**Computed band gaps, crystals of space group R3m that contain oxygen**

Given: the band gaps of 14 crystals of space group R3m that contain oxygen, as calculated with LDA in CP2K. The geometries come from an earlier relaxation with another method, PBE. The mean atomic mass needs no calculation of the crystal. The formula gives it.

| crystal | mean atomic mass (u) | band gap (eV) |
|---|---|---|
| VTlO3 | 60.7 | 1.3 |
| GaInCdO4 | 51.6 | 0.4 |
| Ga3BiO7 | 48.2 | 0.4 |
| Zn2CdCu2O5 | 45.0 | 0.0 |
| InGaZnO4 | 44.8 | 0.9 |
| GaInCuO4 | 44.6 | 0.0 |
| ScZnInO4 | 41.3 | 1.6 |
| MgZn3CdO5 | 41.3 | 0.4 |
| Mn2SbAsO6 | 40.3 | 0.0 |
| Zn3Ga2O6 | 39.2 | 0.8 |
| MgGaInO4 | 39.0 | 1.7 |
| Mg2Zn2CdO5 | 37.2 | 0.6 |
| GaFeAs2O6 | 37.1 | 0.7 |
| Fe3PO7 | 28.2 | 0.4 |

The band gap gives no clear guide to the mean atomic mass here.